Results for density of states near the Fermi level, distance to the site's neighbours and change in volume per atom of point defects in crystals that contain carbon

The table below lists the density of states near the Fermi level, distance to the site's neighbours and change in volume per atom of 9 point defects in crystals that contain carbon. All values were calculated with r2SCAN+rVV10 using VASP.

| crystal | crystal structure | defect | DOS within 0.4 eV of the Fermi level (states/eV per atom) | mean distance to neighbours (Å) | change in volume (%) |
|---|---|---|---|---|---|
| Hf2Nb2Mo2C5 | Cm | 25% W | 0.331 | 2.170 | −0.16 |
| Ta4NbC5 | R-3m | 25% W | 0.339 | 2.200 | −1.37 |
| Nb2PC | P6_3/mmc | Ta-doped, cell of 32 atoms | 0.325 | 2.205 | −0.06 |
| Sc3PbC | P4/mmm | 25% N, −1.5% biaxial strain in the (001) plane | 0.491 | 2.245 | −0.57 |
| Nb2W3C2N3 | P-6m2 | O-doped, cell of 40 atoms | 0.275 | 2.256 | 0.00 |
| Zr2CN | P4/mmm | 16.7% Hf | 0.237 | 2.326 | −0.87 |
| HfC | rock salt | 12.5% F | 0.215 | 2.413 | 0.46 |
| Zr2HfCN2 | P-3m1 | P-doped, cell of 24 atoms | 0.289 | 2.448 | 3.45 |
| Pb2Se2C | I-4m2 | As-doped, cell of 25 atoms | 0.203 | 2.781 | 3.81 |

Crystals with a larger distance to the site's neighbours tend to have a lower density of states near the Fermi level. The tendency does not hold for Sc3PbC with 25% N and Hf2Nb2Mo2C5 with 25% W. Here Sc3PbC with 25% N has the larger distance to the site's neighbours (2.245 Å, against 2.170 Å for Hf2Nb2Mo2C5 with 25% W), but its density of states near the Fermi level, 0.491 states/eV per atom, is higher than the 0.331 states/eV per atom found for Hf2Nb2Mo2C5 with 25% W. A nearly equal distance to the site's neighbours is found for Sc3PbC with 25% N (2.245 Å) and O-doped Nb2W3C2N3 (2.256 Å), whereas the density of states near the Fermi level is 0.491 states/eV per atom for the former and 0.275 states/eV per atom for the latter.